The following table presents calculated values of the change in volume per atom, distance to the site's neighbours and maximum gap near the Fermi level for 7 point defects in crystals that contain oxygen. The calculations were performed in SIESTA with PBE.

```
crystal    crystal structure                                                              defect  change in volume (%)  mean distance to neighbours (Å)  max. gap near the Fermi level (eV)
KSrCO3F                 Amm2  Y-doped, +2% biaxial strain in the (11-20) plane, cell of 28 atoms                 −1.34                           2.4300                                4.18
HfO2                P4_2/nmc                       25% Si, +3% biaxial strain in the (001) plane                 −2.27                           1.7114                                3.93
KLaO2                   R-3m                                                            14.3% Zr                 −3.56                           2.1960                                3.76
ZrO2                  P2_1/c                                          Cl-doped, cell of 24 atoms                  3.76                           2.5930                                3.62
Sr5CdO6                 Pmmm                                          Pb-doped, cell of 24 atoms                  0.44                           2.6359                                1.56
Mg4SiGeO8               P3m1                                          Sn-doped, cell of 28 atoms                  7.88                           2.4439                                1.36
CdSnO3                  C2/m                                          Zn-doped, cell of 30 atoms                 −1.28                           2.0197                                0.58
```

Of the crystals in the table, Pb-doped Sr5CdO6 has the largest distance to the site's neighbours (2.6359 Å) and HfO2 with 25% Si the smallest (1.7114 Å). In most cases, a larger distance to the site's neighbours is accompanied by a larger change in volume per atom. The tendency does not hold for Pb-doped Sr5CdO6 and Sn-doped Mg4SiGeO8. The distance to the site's neighbours is 2.6359 Å for Pb-doped Sr5CdO6 and 2.4439 Å for Sn-doped Mg4SiGeO8, but the change in volume per atom of Pb-doped Sr5CdO6, 0.44 %, is smaller than the 7.88 % of Sn-doped Mg4SiGeO8. With values of 2.4300 Å and 2.4439 Å, Y-doped KSrCO3F and Sn-doped Mg4SiGeO8 are nearly alike in distance to the site's neighbours, whereas their change in volume per atom of −1.34 % and 7.88 % sets them clearly apart.